### Calculated mean nearest-neighbour distance and density of crystals of space group P3m1

Calculations with PET-OMAD-S+D3(BJ), run in UPET 0.3.1, supplied the mean nearest-neighbour distance and density of the 9 crystals of space group P3m1 collected in the table below. The mean atomic mass listed in the table is not a result of the calculations. It follows directly from the chemical formula.

```
crystal,mean atomic mass (u),mean nearest-neighbour distance (Å),density (g/cm³)
LiGa2AgO4,39.8,1.88,5.657
GaAl3N4,25.8,1.89,4.083
ScGaIn2N4,50.0,2.04,5.996
Ga2AsP,61.3,2.36,4.914
Al2AsP,40.0,2.37,3.150
Ga2InAs2P,72.5,2.42,5.263
WMoTeSe3,107.4,2.54,9.028
In2AsP,83.9,2.55,5.360
MgCd5Te6,112.7,2.77,5.701
```

Broadly speaking, a larger mean nearest-neighbour distance goes hand in hand with a higher mean atomic mass in this table. Not every crystal follows suit. Although GaAl3N4 exceeds LiGa2AgO4 in mean nearest-neighbour distance, with 1.89 Å against 1.88 Å, its mean atomic mass of 25.8 u is lower than that of LiGa2AgO4, which is 39.8 u. The mean nearest-neighbour distance spans a range from 1.88 Å for LiGa2AgO4 up to 2.77 Å for MgCd5Te6.